Values: bulk modulus, basal-plane thermal expansion coefficient at 300 K and density of 11 crystals of two elements, obtained from PET-OMAD-S calculations run in UPET.

```
crystal  structure  bulk modulus (GPa)  basal-plane thermal expansion coefficient at 300 K (×10⁻⁶/K)  density (g/cm³)
VN         WC type               310.2                                                          4.57            6.475
TaMo2       I4/mmm               234.7                                                          5.00           12.890
MoP      NiAs type               214.2                                                         16.35            7.485
GaN       wurtzite               182.2                                                          3.84            6.109
MoGe2       I4/mmm               169.1                                                          9.40            9.019
Hf2Ge       I4/mcm               121.7                                                          7.47           12.623
BaO      NiAs type                71.2                                                         17.25            6.318
ZnSe      wurtzite                64.2                                                          9.00            5.357
CdS         P6_3mc                60.3                                                          2.06            4.847
Ca2As       I4/mmm                41.2                                                         29.66            3.255
BeCl2       P3_121                21.6                                                         30.57            2.152
```

In most pairs of crystals, the one with the higher bulk modulus also has the higher density. VN goes against this: its bulk modulus is higher than that of Hf2Ge (310.2 GPa against 121.7 GPa), yet its density is lower (6.475 g/cm³ against 12.623 g/cm³). VN has the highest bulk modulus in the table, 310.2 GPa, and BeCl2 the lowest, 21.6 GPa. For the 3 crystals that contain molybdenum, the bulk modulus averages 206.0 GPa. For the others it averages 109.1 GPa.